The table below lists the outward shift of the neighbours and defect formation energy of 10 molybdenum vacancies, all calculated with PET-OMat-S in UPET.

```
crystal    crystal structure                                                            defect  mean outward shift of neighbours (Å)  defect formation energy (eV)
TiNbMoSi6                 P2                                      Mo vacancy, cell of 35 atoms                                 -0.05                          3.90
MoB2                P6_3/mmc                                      Mo vacancy, cell of 47 atoms                                 -0.04                          1.89
TaW2Mo2N5               P3m1                        Mo vacancy (site 1 of 2), cell of 39 atoms                                  0.00                         -1.15
Mo3Ge                  Pm-3n                                      Mo vacancy, cell of 31 atoms                                 -0.03                          1.87
Mo4Te6SeS                  –  Mo vacancy (next to 2 Mo, 1 S and 5 Te), sheet, cell of 23 atoms                                  0.03                          1.75
HfMo2            cubic Laves                                      Mo vacancy, cell of 23 atoms                                 -0.07                          2.68
TaWMo2N4                P2/m                        Mo vacancy (site 1 of 2), cell of 31 atoms                                  0.01                          0.63
W3Mo5                   Pmmm                        Mo vacancy (site 2 of 4), cell of 31 atoms                                 -0.03                          3.13
Pd4Mo                   R-3m                                      Mo vacancy, cell of 34 atoms                                 -0.02                          1.30
WMo3N4                 P-6m2                        Mo vacancy (site 2 of 2), cell of 31 atoms                                  0.01                         -0.13
```

The highest defect formation energy belongs to the Mo vacancy in TiNbMoSi6 (3.90 eV), while the Mo vacancy in TaW2Mo2N5 has the lowest (-1.15 eV). On the whole, the outward shift of the neighbours and the defect formation energy move in opposite directions: where the outward shift of the neighbours is larger, the defect formation energy is usually lower. One exception is the Mo vacancy in Mo4Te6SeS. Its outward shift of the neighbours of 0.03 Å is larger than the 0.00 Å of the Mo vacancy in TaW2Mo2N5, but its defect formation energy, at 1.75 eV, is higher than that of the Mo vacancy in TaW2Mo2N5, at -1.15 eV. The defects are neutral, and the energies listed assume that atoms are exchanged with the pure elements.